Data for crystals that contain palladium: calculated Fermi velocity and maximum atomic spin moment

This table collects calculated Fermi velocity and maximum atomic spin moment for 12 crystals that contain palladium. The method throughout is rSCAN, and the program is VASP 6.6.1. The crystal structures were relaxed beforehand with PBE, a different method from the one used for the values here.

```
crystal   structure  mean Fermi velocity (×10⁵ m/s)  max. spin moment of an atom (μB)
FePd3    Cu3Au type                            3.50                              3.51
Fe2CoPd       P-6m2                            2.61                              3.02
Ni2PdPt        P4mm                            3.49                              0.86
Co3Pd         P-6m2                            3.55                              1.97
CoPd           R-3m                            3.63                              2.11
CoNi2Pd       P-6m2                            3.18                              2.04
Co3Pd          R-3m                            3.31                              2.00
MnPd3    Cu3Au type                            4.06                              4.16
Mn2CoPd       P-6m2                            6.13                              3.80
FePd3        I4/mmm                            3.76                              3.48
FeCoPd2        Cmmm                            4.04                              3.27
Ni2Pd          Immm                            2.74                              0.85
```

The maximum atomic spin moment and the Fermi velocity tend to go together here. Where the maximum atomic spin moment is larger, the Fermi velocity is mostly higher as well. Compare Fe2CoPd with Ni2PdPt: the maximum atomic spin moment of Fe2CoPd is larger (3.02 μB against 0.86 μB), while its Fermi velocity is lower (2.61 ×10⁵ m/s against 3.49 ×10⁵ m/s). This runs against the tendency. Of the crystals listed, Mn2CoPd has the highest Fermi velocity, at 6.13 ×10⁵ m/s, and Fe2CoPd has the lowest Fermi velocity, at 2.61 ×10⁵ m/s.